Calculated ionisation energy and band gap of films that contain oxygen

The ionisation energy and band gap of 11 films that contain oxygen were calculated with SIESTA 5.4.2 at the PBE level and are collected in the table. The geometries used here come from an earlier relaxation with PBEsol.

```
crystal           crystal structure    film  ionisation energy (eV)  band gap (eV)
LuTaO4(010)                    P2/c   5.4 Å                   7.557           4.64
LaNbO4(010)                    C2/c   5.7 Å                   6.507           4.13
ZrO2(001)                    P2_1/c   7.8 Å                   6.955           3.82
NaNbO3(10-11)                   R-3  13.3 Å                   6.196           3.80
ZrHfO4(110)                  I4_1/a   3.6 Å                   5.992           3.68
TaAlO4(010)                    Pbcn  11.3 Å                   6.975           3.29
CaMoO4(001)                  I4_1/a   8.5 Å                   7.191           3.26
BaSrZn2S2O2(010)               Amm2   3.9 Å                   4.684           3.22
Y2O3(0001)                     R-3c   7.5 Å                   4.054           3.21
TaNO(001)                      C2/m  19.2 Å                   5.918           1.67
InCu3O2(0001)                  R-3m  13.1 Å                   4.237           0.31
```

The highest ionisation energy belongs to LuTaO4(010) (7.557 eV), the lowest ionisation energy to Y2O3(0001) (4.054 eV). Crystals with a higher ionisation energy tend to have a larger band gap as well. The tendency does not hold for CaMoO4(001) against LaNbO4(010): the ionisation energy is higher for CaMoO4(001) (7.191 eV against 6.507 eV), whereas its band gap is smaller (3.26 eV against 4.13 eV). The mean ionisation energy is 6.817 eV for the 3 crystals that contain tantalum and 5.727 eV for the others.